Crystals of space group P4/mmm that contain bismuth and their lattice parameter a, elastic constant C11 and transverse speed of sound

For 9 crystals of space group P4/mmm that contain bismuth, the lattice parameter a, elastic constant C11 and transverse speed of sound were calculated with SevenNet-0. The calculations were run in SevenNet, and the results are collected in the table below. Calculations of this kind do not show whether all of these crystals can be made. Some of them exist only on paper.

```
crystal	a (Å)	C11 (GPa)	transverse speed of sound (km/s)
K2NbBiO6	4.17	260.27	3.8
LiGe2BiO6	3.77	274.46	3.6
PbBi	3.49	56.53	0.7
LiBi	3.36	62.86	1.1
LaAl2BiO6	3.79	309.77	3.8
KHf2BiO6	4.12	291.22	3.1
Sr2ScBiO6	4.20	245.42	3.0
NaBi	3.42	54.64	1.1
LaGa2BiO6	3.91	271.40	3.2
```

Averaged over the 6 crystals that contain oxygen, the transverse speed of sound is 3.4 km/s. The remaining crystals average 1.0 km/s. The elastic constant C11 and the transverse speed of sound tend to increase together. KHf2BiO6 and K2NbBiO6 run against this tendency. KHf2BiO6 has the higher elastic constant C11 (291.22 GPa against 260.27 GPa), yet its transverse speed of sound is lower (3.1 km/s against 3.8 km/s).